### Comparing crystals of space group Cmme by transverse speed of sound, lattice parameter b and shear modulus

For 13 crystals of space group Cmme, we calculated the transverse speed of sound, lattice parameter b and shear modulus with PET-OMat-S, using UPET 0.3.1, and gathered the results in the table.

| crystal | transverse speed of sound (km/s) | b (Å) | shear modulus (GPa) |
|---|---|---|---|
| ScGeBiTe4 | 1.9 | 12.175 | 23 |
| Mg3SbAs | 2.6 | 9.481 | 23 |
| LiSbSe2 | 2.2 | 11.509 | 25 |
| ScGeSbSe4 | 2.4 | 11.073 | 29 |
| ScGeSbS4 | 2.9 | 10.648 | 34 |
| Al2CuRu | 2.9 | 8.186 | 57 |
| Al2CoCu | 3.6 | 7.910 | 75 |
| MnFeCo | 3.1 | 12.053 | 78 |
| HfCoNiSi2 | 3.0 | 9.752 | 80 |
| HfCoRuSi2 | 3.0 | 9.488 | 82 |
| HfCoIrSi2 | 2.9 | 9.699 | 91 |
| VMoSi4 | 5.1 | 7.841 | 140 |
| WMoSi4 | 4.5 | 7.873 | 159 |

Here shear modulus and transverse speed of sound go hand in hand. Where the shear modulus is higher, the transverse speed of sound is usually higher too. Compare HfCoIrSi2 with Al2CoCu. HfCoIrSi2 has a higher shear modulus, 91 GPa against 75 GPa, and still its transverse speed of sound, at 2.9 km/s, is lower than that of Al2CoCu, at 3.6 km/s. VMoSi4 has the highest transverse speed of sound in the table, at 5.1 km/s, and ScGeBiTe4 the lowest, at 1.9 km/s. The 5 crystals that contain silicon have a mean transverse speed of sound of 3.7 km/s, compared with 2.7 km/s for the rest.